Using SIESTA at the LDA level, we obtained the formation energy and density of 8 crystals that contain niobium, as listed below.

| crystal | structure | formation energy (eV/atom) | density (g/cm³) |
|---|---|---|---|
| TaNbP2 | P3m1 | -0.14 | 7.585 |
| Nb6AlAs | Pm-3 | -0.30 | 8.309 |
| NbS | I4_1md | -1.35 | 6.931 |
| Ta3NbS8 | Imm2 | -1.42 | 7.041 |
| KNb2BiO6 | I-42m | -2.58 | 6.969 |
| NbVCr2O8 | Pmmm | -2.64 | 5.294 |
| Nb2O5 | Cmmm | -3.10 | 4.655 |
| SrLi2Nb2O7 | I4/mmm | -3.12 | 4.868 |

With few exceptions, the density is higher where the formation energy is higher. For TaNbP2 and Nb6AlAs, the trend does not hold: the formation energy is -0.14 eV/atom for TaNbP2 and -0.30 eV/atom for Nb6AlAs, whereas the density is 7.585 g/cm³ and 8.309 g/cm³, respectively, so the density of TaNbP2 is lower. Of all entries, Nb6AlAs has the highest density (8.309 g/cm³) and Nb2O5 the lowest (4.655 g/cm³). For the 4 entries that contain oxygen, the mean density is 5.447 g/cm³, against 7.466 g/cm³ for the others.